### A table of density of states near the Fermi level and maximum atomic spin moment for films with (110) faces

Let me start with what is in the table: 15 films with (110) faces and their density of states near the Fermi level and maximum atomic spin moment, each value from a Quantum ESPRESSO 7.5 calculation with PBE.

| crystal | crystal structure | film | DOS within 0.2 eV of the Fermi level (states/eV per atom) | max. spin moment of an atom (μB) |
|---|---|---|---|---|
| Ni3CuPt2(110) | – | 12 Å, Cu at the surface | 1.473 | 0.8 |
| NiPdPt2(110) | Pmmm | 4.5 Å | 1.811 | 1.0 |
| CoNiCuIr(110) | Pmm2 | 4.2 Å | 1.263 | 1.9 |
| Co2Cu(110) | I4/mmm | 7.2 Å | 0.990 | 1.9 |
| FeRh(110) | CsCl type | 8.5 Å | 0.777 | 3.3 |
| Mn2ZnAl(110) | P4/mmm | 3.9 Å | 0.899 | 3.4 |
| MnNi2Si(110) | – | 8 Å, Mn at the surface | 0.608 | 3.6 |
| Ta2CoMo(110) | Heusler | 8.9 Å | 0.850 | 1.0 |
| Ni5Pt2(110) | – | 9 Å, Pt at the surface | 1.716 | 0.8 |
| Fe(110) | bcc | 6.0 Å | 1.029 | 2.7 |
| VMnNi4Si2(110) | – | 8 Å, V at the surface | 0.998 | 3.2 |
| CoNi2Cu3(110) | Pmmm | 4.1 Å | 0.936 | 1.9 |
| Co(110) | fcc | 10.0 Å | 1.133 | 1.9 |
| FeCo(110) | CsCl type | 16.1 Å | 0.619 | 2.9 |
| NiCuRu(110) | I4mm | 7.3 Å | 1.300 | 0.8 |

As a rough rule in this table, a larger maximum atomic spin moment goes along with a lower density of states near the Fermi level, with some exceptions. Take Fe(110) and Ta2CoMo(110), though. The maximum atomic spin moment of Fe(110) is larger, 2.7 μB to 1.0 μB, but its density of states near the Fermi level, at 1.029 states/eV per atom, is higher than the 0.850 states/eV per atom of Ta2CoMo(110). Look also at Mn2ZnAl(110) and FeCo(110). With 3.4 μB against 2.9 μB, Mn2ZnAl(110) has the larger maximum atomic spin moment, but its density of states near the Fermi level of 0.899 states/eV per atom is higher than the 0.619 states/eV per atom of FeCo(110), so this pair breaks the tendency as well. Averaging the density of states near the Fermi level over the 3 crystals that contain platinum gives 1.667 states/eV per atom. Over the others it gives 0.950 states/eV per atom. Of all the crystals here, NiPdPt2(110) gives the highest density of states near the Fermi level, 1.811 states/eV per atom, and MnNi2Si(110) the lowest density of states near the Fermi level, 0.608 states/eV per atom.